Surface energy, band gap and mean nearest-neighbour distance of films that contain fluorine

Here we have 13 films that contain fluorine, and for each one the table lists the surface energy, band gap and mean nearest-neighbour distance, all calculated with r2SCAN in the unnamed plane-wave code.

```
crystal            crystal structure    film  surface energy (J/m²)  band gap (eV)  mean nearest-neighbour distance (Å)
Cs2SiF6(110)                   Fm-3m   6.3 Å                    0.2          7.401                                1.991
RbF(001)                   rock salt  14.4 Å                    0.2          5.707                                2.786
K2TiF6(10-10)                  P-3m1  19.8 Å                    0.2          5.427                                2.067
BaMgF4(010)                   Cmc2_1   7.3 Å                    0.4          7.656                                2.078
CdF2(111)                   fluorite  15.8 Å                    0.5          3.912                                2.333
Ba6NO3F2(010)                   C2/m   5.9 Å                    0.5          0.000                                2.585
RbSrCO3F(11-20)                P-6m2  13.2 Å                    0.5          4.290                                1.842
LiCoF4(010)                   P2_1/c   4.8 Å                    0.5          1.180                                1.824
MgFeF4(100)                     Cmmm   6.7 Å                    0.6          0.987                                1.957
BaAgSeF(100)                  P4/nmm   6.5 Å                    0.7          1.390                                2.585
BaCdPF(100)                   P4/nmm   8.7 Å                    0.7          1.448                                2.568
Sr2Fe2Se2OF2(100)             I4/mmm   6.0 Å                    0.9          0.000                                2.321
La2SeNF(110)                    C2/m  11.4 Å                    0.9          2.330                                2.461
```

If we take just the 3 crystals that contain selenium, their band gap averages 1.240 eV, against 3.801 eV for the other crystals. Most of the time, the crystal with the larger band gap is the one with the lower surface energy. One exception is La2SeNF(110) against Ba6NO3F2(010): La2SeNF(110) has the larger band gap (2.330 eV against 0.000 eV), yet its surface energy is higher, 0.9 J/m² against 0.5 J/m².